Calculated minimum optical phonon frequency and static permittivity of crystals of space group I4/mmm

What follows is a table of minimum optical phonon frequency and static permittivity for 12 crystals of space group I4/mmm, computed with the unnamed plane-wave code at the r2SCAN level. No calculation is needed for the mean atomic mass, which is obtained from the composition given by the formula.

\begin{tabular}{lrrr}
\hline
crystal & min. optical phonon at Γ (cm⁻¹) & mean atomic mass (u) & static relative permittivity \\
\hline
Ba2HfS4 & 58 & 83.06 & 31.29 \\
Ba2PbO4 & 72 & 77.98 & 26.61 \\
Ba2SnO4 & 91 & 65.34 & 17.35 \\
Ba2ZrO4 & 83 & 61.41 & 35.46 \\
Ba2GeO4 & 104 & 58.76 & 34.78 \\
BaO2 & 169 & 56.44 & 13.99 \\
Zr2N2O & 168 & 45.29 & 14.15 \\
Cd2SiO4 & 102 & 45.27 & 22.89 \\
Ca2ZnN2 & 163 & 34.71 & 14.09 \\
Ca2SiO4 & 202 & 24.61 & 14.80 \\
K2Na3F5 & 57 & 24.22 & 10.57 \\
K2MgH4 & 114 & 15.22 & 7.21 \\
\hline
\end{tabular}

Among the crystals listed, the highest static permittivity belongs to Ba2ZrO4 (35.46) and the lowest static permittivity to K2MgH4 (7.21). As a rule, though not without exceptions, the crystals whose static permittivity is higher are also those whose mean atomic mass is higher. An example that runs the other way is Ca2SiO4, whose static permittivity of 14.80 is higher than the 13.99 of BaO2, while its mean atomic mass, 24.61 u, is lower than the 56.44 u found for BaO2. In addition, the data set shows Ba2ZrO4 with a higher static permittivity than Ba2HfS4 (35.46 and 31.29, respectively), and Ba2ZrO4 still ends up with a lower mean atomic mass, 61.41 u as opposed to 83.06 u.